**Minimum direct gaps of crystals with the rock-salt structure**

Below are calculated minimum direct gaps for 9 crystals with the rock-salt structure. Method: PBE, program: PySCF. Structures: relaxed earlier with PBEsol, then used as they were. No calculation is behind the mean atomic mass. It is read off the formula.

| crystal | mean atomic mass (u) | minimum direct gap (eV) |
|---|---|---|
| CaS | 36.07 | 3.209 |
| LiBr | 43.42 | 5.116 |
| SrO | 51.81 | 3.463 |
| CaSe | 59.52 | 2.985 |
| RbCl | 60.46 | 5.029 |
| CdS | 72.23 | 1.905 |
| AgBr | 93.89 | 2.746 |
| RbI | 106.18 | 3.922 |
| CsI | 129.91 | 4.016 |

LiBr has the largest minimum direct gap in the table at 5.116 eV, and CdS the smallest at 1.905 eV. There is no clear trend linking minimum direct gap to mean atomic mass among these crystals. CaSe and RbCl are close in mean atomic mass, 59.52 u against 60.46 u. In minimum direct gap they sit well apart, 2.985 eV against 5.029 eV.